**Computed maximum atomic spin moment and formation energy of crystals that contain oxygen**

Here are maximum atomic spin moment and formation energy for 16 crystals that contain oxygen. The calculations used PBE and were carried out in Quantum ESPRESSO. The mean atomic mass is not a result of the calculations. It follows from the formula.

| crystal | mean atomic mass (u) | max. spin moment of an atom (μB) | formation energy (eV/atom) |
|---|---|---|---|
| K2CoNiO4 (P-3m1) | 32.48 | 0.760 | -1.053 |
| KLaRu2O6 (P4/mmm) | 47.61 | 0.274 | -1.694 |
| ZrRuPb2O6 (R3m) | 70.27 | 1.087 | -1.685 |
| FeRuO3 (R3m) | 40.98 | 3.158 | -0.525 |
| NaTi4BiO8 (R3m) | 39.39 | 0.359 | -2.385 |
| MnAsO4 (Cmcm) | 32.31 | 3.182 | -1.306 |
| TiNbV2O8 (Cmmm) | 30.89 | 1.087 | -2.585 |
| YMn2O4 (R-3m) | 37.54 | 3.943 | -2.141 |
| SrMn4PbO6 (Cmmm) | 50.88 | 3.152 | -1.527 |
| BaCu2B2O6 (I4/mcm) | 34.73 | 0.600 | -1.890 |
| Nb3VO8 (Cmmm) | 38.14 | 1.607 | -2.528 |
| La3FeO6 (P3m1) | 56.86 | 3.565 | -2.698 |
| Li3Ni2SbO6 (C2/c) | 29.66 | 1.532 | -1.346 |
| AlFeN2O8 (C2) | 19.90 | 3.597 | -0.634 |
| TiInO3 (R3c) | 42.14 | 0.417 | -2.135 |
| V3CrO6 (R3) | 30.08 | 2.097 | -2.145 |

- No clear trend links maximum atomic spin moment and mean atomic mass in these data.
- The maximum atomic spin moment ranges from 0.274 μB for KLaRu2O6 to 3.943 μB for YMn2O4.
- The 3 crystals that contain iron have a mean maximum atomic spin moment of 3.440 μB. The others have a mean of 1.546 μB.
- La3FeO6 and AlFeN2O8 are close in maximum atomic spin moment (3.565 μB and 3.597 μB). They are far apart in mean atomic mass (56.86 u and 19.90 u).